**Calculated minimum direct gap and effective electron mass of crystals that contain barium**

Calculations with WC, run in SIESTA, supplied the minimum direct gap and effective electron mass of the 11 crystals that contain barium collected in the table below. These calculations started from structures already relaxed with PBEsol. One column stands apart: the mean atomic mass is read off the formula, not obtained from the calculations.

\begin{tabular}{lrrr}
\hline
crystal & minimum direct gap (eV) & mean atomic mass (u) & electron mass (mₑ) \\
\hline
Ba2ZnH6 (I4/mmm) & 2.4 & 38.45 & 0.40 \\
BaSrHf2O6 (Amm2) & 3.8 & 67.79 & 0.45 \\
BaGe3SnO9 (P-6c2) & 3.0 & 44.14 & 0.39 \\
Ba3ZrHf2O9 (P4/mmm) & 3.4 & 66.95 & 0.49 \\
Ba2SrTi3O9 (Amm2) & 2.3 & 43.32 & 0.64 \\
BaSr3F8 (R-3m) & 7.0 & 46.01 & 0.50 \\
BaSrZr2O6 (Amm2) & 3.5 & 50.34 & 0.52 \\
BaSrZr2O6 (I-42m) & 3.5 & 50.34 & 0.71 \\
Ba2CaF6 (P-3m1) & 6.7 & 47.64 & 0.49 \\
Ba2ScNbO6 (Amm2) & 1.5 & 50.85 & 1.03 \\
BaZrO3 (cubic perovskite) & 3.3 & 55.31 & 0.47 \\
\hline
\end{tabular}

BaGe3SnO9 has the smallest effective electron mass in the table (0.39 mₑ), and Ba2ScNbO6 the largest (1.03 mₑ). The mean atomic mass and the effective electron mass show no clear connection in this table. Although BaSrZr2O6 (I-42m) and Ba2ScNbO6 share almost the same mean atomic mass, namely 50.34 u and 50.85 u, they differ markedly in effective electron mass, with 0.71 mₑ and 1.03 mₑ.